On the electron affinity and ionisation energy of films with (110) faces that contain selenium

Here I collect 8 films with (110) faces that contain selenium together with their electron affinity and ionisation energy. All values come from my own HSE06 calculations in VASP. The geometries used here come from an earlier relaxation with r2SCAN, which is a different method.

| crystal | crystal structure | film | electron affinity (eV) | ionisation energy (eV) |
|---|---|---|---|---|
| GaCuSe2(110) | I-42d | 5.9 Å | 4.47 | 6.0 |
| TlCuSe2(110) | I-42d | 6.2 Å | 4.64 | 5.5 |
| PbSe(110) | rock salt | 11.0 Å | 4.21 | 4.8 |
| ZnCu2GeSe2S2(110) | Pmn2_1 | 10.0 Å | 3.51 | 5.6 |
| HgSe(110) | zinc blende | 8.7 Å | 4.54 | 5.8 |
| InAgSe2(110) | I-42d | 6.4 Å | 4.00 | 6.3 |
| SnSe(110) | rock salt | 12.6 Å | 3.74 | 4.7 |
| InCuSe2(110) | I-42d | 6.1 Å | 4.24 | 5.8 |

A plot of ionisation energy against electron affinity for these crystals would show no clear trend. If we sort the table by electron affinity, ZnCu2GeSe2S2(110) comes at one end with 3.51 eV and TlCuSe2(110) at the other with 4.64 eV. For PbSe(110) and InCuSe2(110) the electron affinity is nearly the same, 4.21 eV and 4.24 eV, whereas the ionisation energy is clearly different, 4.8 eV and 5.8 eV.